**Minimum direct gaps for a set of crystals of space group Fm-3m**

For 17 crystals of space group Fm-3m, the minimum direct gaps were calculated with HSE06@PBE using GPAW. The values are given below. The crystal structures had been relaxed beforehand with PBEsol, a different method from the one used here. The column with the mean atomic mass is derived from the formula, not from the calculated results.

```
crystal	mean atomic mass (u)	minimum direct gap (eV)
Rb2MgZnH6	26.67	1.9
Na2LiInF6	28.17	7.1
Ca2LaNbO6	40.80	4.6
LuYAl2O6	41.38	4.8
Ca2ZnWO6	42.54	4.9
Ba2MgSO6	42.70	3.4
LaYGa2O6	46.33	4.8
Cs2NaInF6	51.76	7.9
Sr2TaGaO6	52.19	5.9
Rb2PtF6	53.33	4.9
Ba2YNbO6	55.25	4.9
Sr2HfSnO6	56.84	5.9
Cs2KYCl6	60.65	6.6
K2SnBr6	75.15	2.1
Cs3BiCl6	82.04	4.9
K2TlSbBr6	88.38	1.2
Rb3Sb	94.54	1.4
```

Of all entries, Cs2NaInF6 has the largest minimum direct gap, at 7.9 eV, while K2TlSbBr6 has the smallest minimum direct gap, at 1.2 eV. In this set of crystals, minimum direct gap and mean atomic mass do not appear to be related in any clear way.